### Calculated formation energy, mean nearest-neighbour distance and density of crystals that contain nickel

The table lists the formation energy, mean nearest-neighbour distance and density of 8 crystals that contain nickel, calculated with r2SCAN in VASP. Unlike the other columns, the mean atomic mass comes from the formula alone.

| crystal | structure | mean atomic mass (u) | formation energy (eV/atom) | mean nearest-neighbour distance (Å) | density (g/cm³) |
|---|---|---|---|---|---|
| NiRu5 | P-3m1 | 94.01 | 0.060 | 2.5935 | 11.92 |
| Ni2CuSn | F-43m | 74.91 | −0.020 | 2.5690 | 9.53 |
| Ni2Cu3AgSn2 | Pmm2 | 81.66 | 0.054 | 2.6341 | 9.49 |
| CoNi6Sn | P4/mmm | 66.23 | −0.043 | 2.4891 | 9.44 |
| In3Ni2Cu | Cmmm | 87.57 | −0.187 | 2.6173 | 8.34 |
| CoNi6PtSi8 | Pm | 51.93 | −0.503 | 2.2815 | 7.04 |
| BaZrNi2Sb2 | R3m | 98.24 | −0.753 | 2.6418 | 6.89 |
| NiSbS | P2_13 | 70.84 | −0.363 | 2.4316 | 6.77 |

At 2.6418 Å, the mean nearest-neighbour distance of BaZrNi2Sb2 is the largest in the table. At 2.2815 Å, that of CoNi6PtSi8 is the smallest. Crystals with a larger mean nearest-neighbour distance mostly have a higher mean atomic mass as well. Ni2Cu3AgSn2 and NiRu5 run against this: Ni2Cu3AgSn2 has the larger mean nearest-neighbour distance (2.6341 Å against 2.5935 Å), yet its mean atomic mass is lower (81.66 u against 94.01 u).